**Table of longitudinal speed of sound, maximum zone-centre phonon frequency without LO shift and Poisson's ratio for crystals that contain tungsten**

The longitudinal speed of sound, maximum zone-centre phonon frequency without LO shift and Poisson's ratio were calculated for 15 crystals that contain tungsten. The method is MACE-MPA-0. The program is MACE. The calculations do not give the mean atomic mass. The formula does. Calculations like these cannot tell whether every crystal here can be made. Some are known only on paper.

```
crystal           longitudinal speed of sound (km/s)  max. phonon at Γ, no LO shift (cm⁻¹)  Poisson's ratio  mean atomic mass (u)
TaVW2 (P4/mmm)                                  5.09                                237.20            0.356                 149.9
Ta2W3N5 (Cm)                                    5.99                                495.29            0.335                  98.3
CrW2As2C (Amm2)                                 4.12                                398.25            0.334                  96.9
WMo3 (C2/m)                                     6.27                                244.07            0.333                 117.9
WSnO5 (Pmn2_1)                                  6.14                                856.77            0.330                  54.6
Ta5WN6 (C2/m)                                   6.35                                483.87            0.326                  97.7
TaW7 (Im-3m)                                    5.41                                204.57            0.323                 183.5
Al7Rh3WMo (P312)                                5.80                                295.41            0.318                  64.8
HfTi2WO8 (Imm2)                                 6.46                                698.02            0.315                  48.8
Ni6WMo (P-6m2)                                  5.47                                219.10            0.315                  79.0
Ta2VWC2 (P3m1)                                  5.82                                604.18            0.308                 103.5
W2MoN3 (Amm2)                                   7.21                                584.39            0.297                  84.3
Zr3W3C5 (Cm)                                    6.35                                676.62            0.263                  80.5
W2TeO9 (P-3m1)                                  7.33                                960.00            0.243                  53.3
WMo2Si5Ge (Cm)                                  7.84                                383.22            0.216                  65.4
```

The largest value of the Poisson's ratio is 0.356, for TaVW2. The smallest is 0.216, for WMo2Si5Ge. The Poisson's ratio and the longitudinal speed of sound tend to move in opposite directions. A higher Poisson's ratio mostly goes with a lower longitudinal speed of sound. WMo3 is an exception. Its Poisson's ratio is higher than that of Ni6WMo (0.333 against 0.315). But its longitudinal speed of sound is higher: 6.27 km/s against 5.47 km/s. The trend likewise fails for Ta5WN6 and Ta2VWC2. With 0.326, Ta5WN6 has a higher Poisson's ratio than Ta2VWC2 at 0.308. But Ta5WN6 has a higher longitudinal speed of sound: 6.35 km/s against 5.82 km/s. For CrW2As2C, the Poisson's ratio is 0.334 and the longitudinal speed of sound is 4.12 km/s. For WMo3, they are 0.333 and 6.27 km/s. So the Poisson's ratio matches closely, but the longitudinal speed of sound clearly differs.